Below are the minimum optical phonon frequency, volume per atom and maximum zone-centre phonon frequency without LO shift of 11 crystals of space group P3m1, obtained from SevenNet-0 calculations in SevenNet.

```
crystal	min. optical phonon at Γ (cm⁻¹)	volume per atom (Å³)	max. phonon at Γ, no LO shift (cm⁻¹)
MgNiO2	78.63	9.5	506
VSiC2	62.87	10.7	752
Zn3SeS2	59.92	21.3	290
Li3LaBiP	69.77	21.3	352
SiSn2CO8	-164.39	20.8	1171
Co2Ni2SiGe	93.34	11.2	335
CuAgSn2	26.61	21.6	128
InAlSb2	45.00	33.2	274
AlBSbN	115.86	14.0	1155
Zn7HgTe2S6	20.33	23.3	296
Y3Al2InN6	47.45	15.7	695
```

Among these crystals, the volume per atom is largest for InAlSb2 (33.2 Å³) and smallest for MgNiO2 (9.5 Å³). Ordered by volume per atom, the crystals fall roughly into the reverse order of minimum optical phonon frequency.

One departure from this trend concerns InAlSb2 and SiSn2CO8. Although the volume per atom of InAlSb2 is larger (33.2 Å³ versus 20.8 Å³), its minimum optical phonon frequency is higher (45.00 cm⁻¹ versus −164.39 cm⁻¹). Li3LaBiP and Y3Al2InN6 also break the trend: the volume per atom of Li3LaBiP is larger, at 21.3 Å³ compared with 15.7 Å³, yet its minimum optical phonon frequency is higher, at 69.77 cm⁻¹ compared with 47.45 cm⁻¹. The phonon frequencies listed here follow the usual convention: imaginary frequencies appear as negative values, and their presence means the structure is not stable as given.